# Mean nearest-neighbour distance and Fermi velocity for a set of crystals of three elements

Below are the mean nearest-neighbour distance and Fermi velocity of 6 crystals of three elements. The values come from LDA calculations done in VASP 6.6.1, not from measurement. Keep in mind that the mean atomic mass comes from the formula alone, not from the calculations.

| crystal | structure | mean nearest-neighbour distance (Å) | mean atomic mass (u) | mean Fermi velocity (×10⁵ m/s) |
|---|---|---|---|---|
| NbVN2 | P-6m2 | 2.10 | 42.97 | 3.3 |
| Zr2CN | R-3m | 2.29 | 52.12 | 8.2 |
| TaAlRu2 | P4/mmm | 2.63 | 102.52 | 5.1 |
| Al2PdRu | P4/mmm | 2.56 | 65.36 | 7.7 |
| La2ScNb | Pmm2 | 3.13 | 103.92 | 2.5 |
| AlCo2W | P4/mmm | 2.46 | 82.17 | 4.0 |

The mean nearest-neighbour distance ranges from 2.10 Å for NbVN2 to 3.13 Å for La2ScNb. In most cases, the crystal with the higher mean atomic mass also has the larger mean nearest-neighbour distance. Compare AlCo2W and Al2PdRu: AlCo2W has a higher mean atomic mass, 82.17 u against 65.36 u, and still its mean nearest-neighbour distance of 2.46 Å is smaller than the 2.56 Å of Al2PdRu.